Below you will find 7 crystals of space group R-3m that contain boron. Their mean nearest-neighbour distance, Drude plasma energy, basal-plane product of resistivity and mean free path and density of states near the Fermi level were computed with r2SCAN in the unnamed plane-wave code.

| crystal | mean nearest-neighbour distance (Å) | Drude plasma energy (eV) | basal-plane product of resistivity and mean free path (×10⁻¹⁶ Ω m²) | DOS within 0.2 eV of the Fermi level (states/eV per atom) |
|---|---|---|---|---|
| Y2B | 2.59 | 2.8 | 15.6 | 1.5 |
| InBP2 | 2.38 | 8.4 | 8.5 | 0.4 |
| HfNbB2 | 2.34 | 6.2 | 9.6 | 0.4 |
| Mg2Ni3B | 2.31 | 4.1 | 21.4 | 0.4 |
| WB2 | 1.93 | 6.8 | 9.5 | 0.3 |
| MoB2 | 1.93 | 6.3 | 10.6 | 0.3 |
| ReB2 | 1.91 | 6.2 | 8.6 | 0.3 |

If you compare pairs of crystals, the one with the larger mean nearest-neighbour distance mostly also has the higher density of states near the Fermi level. The mean nearest-neighbour distance ranges from 1.91 Å for ReB2 up to 2.59 Å for Y2B.